The values of effective electron mass, effective hole mass and density below were calculated, not measured. They cover 10 crystals of space group Fmm2 and were obtained with r2SCAN in VASP 6.6.1.

| crystal | electron mass (mₑ) | hole mass (mₑ) | density (g/cm³) |
|---|---|---|---|
| Ga4GeSb2Te | 0.03 | 0.1 | 5.410 |
| Al2Ga5InSb2P6 | 0.16 | 0.2 | 4.293 |
| Al8SbAs4PN2 | 0.17 | 0.3 | 3.761 |
| Ga2In2Te3Se | 0.20 | 0.3 | 5.714 |
| Cs2Tl2Br3Cl3 | 0.28 | 0.5 | 4.537 |
| Tl4SeS3 | 0.29 | 0.5 | 7.508 |
| Cs2AgAuBr3Cl3 | 0.31 | 0.3 | 4.742 |
| Cs2AgAuBr5Cl | 0.34 | 0.3 | 4.964 |
| Cs2SiCl3F3 | 0.57 | 1.5 | 3.224 |
| Rb2Pt3Se2S2 | 0.78 | 0.9 | 6.795 |

Tl4SeS3 has the highest density in the table, at 7.508 g/cm³. Cs2SiCl3F3 has the lowest, at 3.224 g/cm³. The density and the effective electron mass show no clear relation in this table. Averaged over the 3 crystals that contain selenium, the density is 6.672 g/cm³. The remaining crystals give 4.419 g/cm³.